Computed lattice parameter a and maximum atomic spin moment for a set of crystals of space group P-62m that contain tin

The table lists 14 crystals of space group P-62m that contain tin with their lattice parameter a and maximum atomic spin moment, calculated with PBE in VASP 6.6.1.

| crystal | a (Å) | max. spin moment of an atom (μB) |
|---|---|---|
| CrAl9Si5Sn3 | 6.890 | 0.00 |
| Sc3Co2RhSn3 | 7.394 | 0.57 |
| ZrMnSn | 7.115 | 3.24 |
| V10Ga3Sn3 | 7.596 | 0.01 |
| YCo2NiSn2 | 9.196 | 0.45 |
| Sc3Co9Si2Sn3 | 9.090 | 0.00 |
| Sc3Fe2CoSn3 | 7.339 | 1.93 |
| Co6Sn5B2 | 6.384 | 0.00 |
| YFe3Sn2 | 9.461 | 2.30 |
| Ni6Sn5B2 | 6.455 | 0.00 |
| YNi3Sn2 | 9.274 | 0.00 |
| Sc3Co2PtSn3 | 7.401 | 0.52 |
| PrPtSn | 7.616 | 1.99 |
| NdPtSn | 7.629 | 3.03 |

- For V10Ga3Sn3 and PrPtSn, the lattice parameters a nearly coincide at 7.596 Å and 7.616 Å, whereas the maximum atomic spin moment is 0.01 μB for V10Ga3Sn3 and 1.99 μB for PrPtSn.
- The maximum atomic spin moment does not follow the lattice parameter a in any clear way here.
- Mean maximum atomic spin moment: 0.15 μB for the 3 crystals that contain nickel, 1.24 μB for all others.